Using VASP 6.6.1 with rSCAN, we computed the band gaps of 9 crystals that contain selenium, and the table reports the results. The crystal structures were relaxed beforehand, with PBE+D3(BJ). The mean atomic mass is listed for reference. It was not computed. It is fixed by the formula.

```
crystal     structure  band gap (eV)  mean atomic mass (u)
W2Mo2Se5S3       P3m1          0.745                 87.55
W3MoSe2S6        P3m1          0.759                 83.15
PtSnSeS3         P3m1          0.792                 81.49
HfTaW2Se8       P-6m2          0.000                113.24
In2SeS          P-3m1          0.977                 85.17
W3MoTe4Se4         Cm          0.717                122.81
Mo2TeSe3         P3m1          0.673                 92.74
SiSeS            P3m1          0.905                 46.37
Mo2SeS3          P3m1          0.796                 61.18
```

The mean atomic mass and the band gap tend to move in opposite directions in this table. A crystal with a higher mean atomic mass will most often have a smaller band gap. A few may break the pattern. The trend does not hold for every pair. Compare In2SeS with PtSnSeS3. The mean atomic mass of In2SeS is 85.17 u, that of PtSnSeS3 is 81.49 u. But the band gap of In2SeS is larger, at 0.977 eV against 0.792 eV. For In2SeS the band gap is 0.977 eV. No crystal in the table goes above that. For HfTaW2Se8 it is 0.000 eV, and none goes below.